Computed band gaps for crystals of space group Cm

For 8 crystals of space group Cm, we calculated the band gaps. The calculations used WC and were carried out in FLEUR. A separate method, r2SCAN, was used to relax the structures first. The calculations did not produce the mean atomic mass. It follows from the formula of each crystal. Band gaps calculated with WC usually come out smaller than measured ones.

| crystal | band gap (eV) | mean atomic mass (u) |
|---|---|---|
| MgZrO3 | 3.0 | 33 |
| BaSrTi2O6 | 2.0 | 42 |
| Zn2SeS | 1.5 | 60 |
| Cd2SeS | 0.7 | 84 |
| CoNi2RhRu | 0.0 | 76 |
| Hf2TaNbWC5 | 0.0 | 87 |
| Zr2TaNbN4 | 0.0 | 64 |
| Hg2SeS | 0.0 | 128 |

In Zn2SeS 1.5 eV, Cd2SeS 0.7 eV, Hg2SeS 0.0 eV, a single element moves down its group. The band gap drops steadily along the way. The band gap and the mean atomic mass mostly pull in opposite directions. A larger band gap usually comes with a lower mean atomic mass. Cd2SeS and Zr2TaNbN4 break the pattern. The band gap of Cd2SeS, 0.7 eV, is larger than the 0.0 eV of Zr2TaNbN4. Even so, its mean atomic mass is higher: 84 u against 64 u.